This section reports calculated values of the electron affinity, band gap and ionisation energy for 18 sheets that contain tin. All calculations were carried out in GPAW 26.7.0 at the LDA level. Structural relaxation had been performed separately, with r2SCAN+D3(BJ), before the values reported here were computed.

| crystal | form | electron affinity (eV) | band gap (eV) | ionisation energy (eV) |
|---|---|---|---|---|
| SnF4 | 4 layers | 7.57 | 3.4 | 11.0 |
| HfSnS4 | single layer | 6.51 | 0.2 | 6.7 |
| TiSn3SeS7 | single layer | 6.22 | 0.4 | 6.6 |
| ZrSn3S8 | 2 layers | 6.20 | 0.6 | 6.8 |
| ZrSn3Se8 | 2 layers | 5.96 | 0.2 | 6.1 |
| HfSn2S6 | single layer | 5.89 | 0.8 | 6.7 |
| Hf2SnS6 | 2 layers | 5.85 | 0.9 | 6.7 |
| HfSn2Se5S | single layer | 5.75 | 0.3 | 6.0 |
| ZrHfSn2S8 | 2 layers | 5.67 | 1.1 | 6.8 |
| SnPbI6 | 2 layers | 5.59 | 0.7 | 6.3 |
| GeSn2Se6 | 2 layers | 5.58 | 0.3 | 5.8 |
| Sn3Se4S2 | 2 layers | 5.56 | 0.7 | 6.3 |
| PtSnS4 | single layer | 5.16 | 1.1 | 6.3 |
| PtSnSe2S2 | single layer | 5.02 | 1.1 | 6.1 |
| Pt2SnSe4S2 | 2 layers | 4.76 | 1.2 | 5.9 |
| SnO | 3 layers | 4.03 | 0.5 | 4.6 |
| SnH4N2F2 | 2 layers | 2.75 | 3.4 | 6.1 |
| BaSnF4 | 2 layers | 2.49 | 3.4 | 5.8 |

The electron affinity ranges from 2.49 eV for BaSnF4 to 7.57 eV for SnF4. The data suggest that ionisation energy and electron affinity are linked, in the sense that a larger electron affinity is mostly found together with a higher ionisation energy. The trend does not hold for all pairs. The ionisation energy of PtSnS4 is higher than that of HfSn2Se5S (6.3 eV against 6.0 eV), but its electron affinity is smaller (5.16 eV against 5.75 eV). ZrHfSn2S8 and TiSn3SeS7 also depart from the tendency. The ionisation energy of ZrHfSn2S8 is higher (6.8 eV compared with 6.6 eV), but its electron affinity is smaller, at 5.67 eV against 6.22 eV for TiSn3SeS7.